Table of band gaps for crystals that contain nitrogen

Here we compare 12 crystals that contain nitrogen. We calculate their band gaps with revPBE, using GPAW. PBE supplies the relaxed structures on which these calculations rest. The mean atomic mass does not come from the calculations. It follows from the formula.

```
crystal            mean atomic mass (u)  band gap (eV)
MgSnN2 (P3m1)                      42.8            0.0
Al2GaSbN4 (P3m1)                   37.7            0.0
NbVN2 (P3m1)                       43.0            0.0
HfTiN2 (P4/nmm)                    63.6            0.0
W5Mo3N8 (Cm)                       82.4            0.0
Sc2AlGaN4 (P2/m)                   30.3            1.2
YAlInN3 (P3m1)                     45.5            1.6
B4PN3 (P-43m)                      14.5            1.7
Ge3N4 (P6_3/m)                     39.1            1.8
GaAlN2 (I4_1/amd)                  31.2            2.0
ScAl2GaN4 (P3m1)                   28.1            2.9
MgSiN2 (Pna2_1)                    20.1            4.1
```

Where the band gap is larger, the mean atomic mass tends to be lower. The tendency fails for YAlInN3 against Al2GaSbN4: the band gap of YAlInN3 is larger (1.6 eV versus 0.0 eV), and still its mean atomic mass is higher (45.5 u versus 37.7 u).